**Crystals that contain selenium: formation energy, band gap and Fermi velocity**

I calculated the formation energy, band gap and Fermi velocity of 6 crystals that contain selenium with PBE in CP2K, and the results are in the table below. The mean atomic mass in the table is not a result of the calculations. It follows directly from the formula.

```json
[
  {"crystal": "LiInSe (P4/mmm)", "formation energy (eV/atom)": -0.511, "mean atomic mass (u)": 66.91, "band gap (eV)": 0.0, "mean Fermi velocity (×10⁵ m/s)": 6.8},
  {"crystal": "InSe (rock salt)", "formation energy (eV/atom)": -0.461, "mean atomic mass (u)": 96.90, "band gap (eV)": 0.0, "mean Fermi velocity (×10⁵ m/s)": 8.1},
  {"crystal": "CrAuSe2 (P-3m1)", "formation energy (eV/atom)": -0.224, "mean atomic mass (u)": 101.73, "band gap (eV)": 0.0, "mean Fermi velocity (×10⁵ m/s)": 4.0},
  {"crystal": "GaAuSe2 (C2/m)", "formation energy (eV/atom)": -0.169, "mean atomic mass (u)": 106.16, "band gap (eV)": 0.0, "mean Fermi velocity (×10⁵ m/s)": 6.4},
  {"crystal": "Fe2SeS (P-6m2)", "formation energy (eV/atom)": -0.070, "mean atomic mass (u)": 55.68, "band gap (eV)": 0.0, "mean Fermi velocity (×10⁵ m/s)": 2.3},
  {"crystal": "MoSe3 (ReO3 type)", "formation energy (eV/atom)": 0.158, "mean atomic mass (u)": 83.22, "band gap (eV)": 0.0, "mean Fermi velocity (×10⁵ m/s)": 5.4}
]
```

The formation energy and the Fermi velocity mostly move in opposite directions here: when the formation energy is higher, the Fermi velocity tends to be lower. Compare InSe and LiInSe: the formation energy is higher for InSe (-0.461 eV/atom, against -0.511 eV/atom), but the Fermi velocity is higher (8.1 ×10⁵ m/s, against 6.8 ×10⁵ m/s). MoSe3 has the highest formation energy in the table, 0.158 eV/atom, and LiInSe the lowest, -0.511 eV/atom.